For 7 crystals of four elements, maximum atomic spin moment, degree of spin polarisation near the Fermi level and density of states near the Fermi level were calculated with PW91 in GPAW. The table sums up what came out. Before these calculations, the structures were relaxed with a different method, PBEsol.

| crystal | max. spin moment of an atom (μB) | degree of spin polarisation (%) | DOS within 0.2 eV of the Fermi level (states/eV per atom) |
|---|---|---|---|
| VMnB2O6 (R-3) | 4.02 | 100 | 0.42 |
| NbMn2FeO6 (R3) | 3.95 | 78 | 0.41 |
| CaMn2AsP (I4mm) | 1.52 | 25 | 0.57 |
| CoCu5AgPt (Pmm2) | 1.44 | 57 | 0.75 |
| Pt2Re2SnSb (R3m) | 1.37 | 4 | 1.01 |
| Ca3TiAs2C (P-6m2) | 0.57 | 5 | 0.56 |
| Co4Ir2WMo (Amm2) | 0.57 | 9 | 0.77 |

The highest degree of spin polarisation near the Fermi level in the table belongs to VMnB2O6, at 100 %, and the lowest to Pt2Re2SnSb, at 4 %. In most cases a higher degree of spin polarisation near the Fermi level goes along with a larger maximum atomic spin moment. Co4Ir2WMo goes against this: its degree of spin polarisation near the Fermi level is higher than that of Pt2Re2SnSb (9 % against 4 %), yet its maximum atomic spin moment is smaller (0.57 μB against 1.37 μB). If we split the table, the 3 crystals that contain manganese come to 68 % on average for degree of spin polarisation near the Fermi level, and the remaining ones to 19 %.